Computed longitudinal speed of sound, volume per atom and Debye temperature for crystals that contain nickel

For 9 crystals that contain nickel, the longitudinal speed of sound, volume per atom and Debye temperature given below were obtained from EAM calculations carried out in LAMMPS.

```
crystal,structure,longitudinal speed of sound (km/s),volume per atom (Å³),elastic Debye temperature (K)
CoNi6Pd,P4/mmm,5.32,11.49,405
Fe2CoNi2,Imm2,5.07,11.25,372
Co5Ni4Ag,P3m1,5.06,11.75,370
Fe7Co4Ni3,Pm,4.89,11.37,344
Fe2Ni6Pd3Pt,Pmm2,4.59,12.37,314
FeCoNiPt,Pmm2,4.37,11.77,293
FeNi4Pt3,I4/mmm,4.25,11.98,277
Ni2AgAu,Pmm2,3.92,14.40,240
NiAu3,Cu3Au type,3.53,15.59,202
```

A higher longitudinal speed of sound is, for most entries, accompanied by a smaller volume per atom. The trend does not hold for CoNi6Pd and Fe2CoNi2. Although the longitudinal speed of sound of CoNi6Pd, 5.32 km/s, is higher than that of Fe2CoNi2, 5.07 km/s, the volume per atom of CoNi6Pd (11.49 Å³) is larger than that of Fe2CoNi2 (11.25 Å³). For the crystals that contain cobalt, 5 in number, the volume per atom averages 11.53 Å³. The others average 13.59 Å³. With 15.59 Å³, NiAu3 has the largest volume per atom of all entries, whereas the volume per atom of Fe2CoNi2, 11.25 Å³, is the smallest.